This table covers 8 point defects in crystals that contain tungsten. For each of them it gives the gap between filled and empty levels, maximum shift of a host atom, outward shift of the neighbours and defect formation energy. The values come from PBE+D3(BJ) calculations run in VASP.

| crystal | crystal structure | defect | gap between filled and empty levels (eV) | max. shift of a host atom (Å) | mean outward shift of neighbours (Å) | defect formation energy (eV) |
|---|---|---|---|---|---|---|
| WMoS4 | P-6m2 | W vacancy, cell of 23 atoms | 0.000 | 0.08 | 0.0 | 6.4 |
| WMoSe2S2 | P-6m2 | Mo vacancy, −1.5% biaxial strain in the (0001) plane, cell of 23 atoms | 0.000 | 0.10 | −0.1 | 4.9 |
| WMoTeSe3 | P3m1 | Se-on-W antisite (next to 6 Se), cell of 36 atoms | 0.000 | 0.20 | 0.1 | 4.2 |
| W2Se3S | P3m1 | S vacancy, cell of 23 atoms | 0.456 | 0.05 | 0.0 | 3.8 |
| W4TeSe7 | Pm | Se vacancy (site 7 of 7), cell of 23 atoms | 0.420 | 0.14 | −0.1 | 3.3 |
| WMoSeS3 | P3m1 | Se vacancy (next to 3 W), cell of 35 atoms | 0.591 | 0.07 | −0.1 | 2.7 |
| WS2 | P6_3/mmc | S vacancy, +2.4% biaxial strain in the (0001) plane, cell of 23 atoms | 0.202 | 0.04 | 0.0 | 2.4 |
| WMoSe4 | P-6m2 | Mo-on-W antisite, cell of 24 atoms | 0.772 | 0.01 | 0.0 | −0.4 |

Crystals with a higher defect formation energy mostly have a smaller gap between filled and empty levels. An exception appears with the S vacancy in W2Se3S and the S vacancy in WS2. With 3.8 eV, the S vacancy in W2Se3S has the higher defect formation energy, while the S vacancy in WS2 has 2.4 eV. The gap between filled and empty levels of the S vacancy in W2Se3S, 0.456 eV, is larger than the 0.202 eV of the S vacancy in WS2.

Each defect is neutral. Its energy counts exchanged atoms against the pure elements.